The table lists density, Fermi velocity, density of states near the Fermi level and mean nearest-neighbour distance for 6 crystals that contain germanium. All values were calculated with PBEsol in CP2K.

\begin{tabular}{lrrrrr}
\hline
crystal & structure & density (g/cm³) & mean Fermi velocity (×10⁵ m/s) & DOS within 0.2 eV of the Fermi level (states/eV per atom) & mean nearest-neighbour distance (Å) \\
\hline
PtGe & NiAs type & 12.8 & 8.36 & 0.4 & 2.6013 \\
ZnNi2Ge & Heusler & 8.9 & 6.21 & 0.5 & 2.4964 \\
LaCdGe & P-6m2 & 7.0 & 4.21 & 0.6 & 2.8657 \\
GaGe & NiAs type & 6.0 & 11.41 & 0.5 & 2.7150 \\
MgGeSb2 & R-3m & 5.5 & 7.89 & 0.6 & 2.9294 \\
Si2GeC & R3m & 3.9 & 8.35 & 0.2 & 2.0360 \\
\hline
\end{tabular}

Where the density of states near the Fermi level is higher, the mean nearest-neighbour distance is mostly larger too. Compare ZnNi2Ge with PtGe. The density of states near the Fermi level is 0.5 states/eV per atom for ZnNi2Ge and 0.4 states/eV per atom for PtGe. The mean nearest-neighbour distance is 2.4964 Å for ZnNi2Ge and 2.6013 Å for PtGe, so ZnNi2Ge has the smaller mean nearest-neighbour distance despite its higher density of states near the Fermi level. The mean nearest-neighbour distance ranges from 2.0360 Å for Si2GeC to 2.9294 Å for MgGeSb2.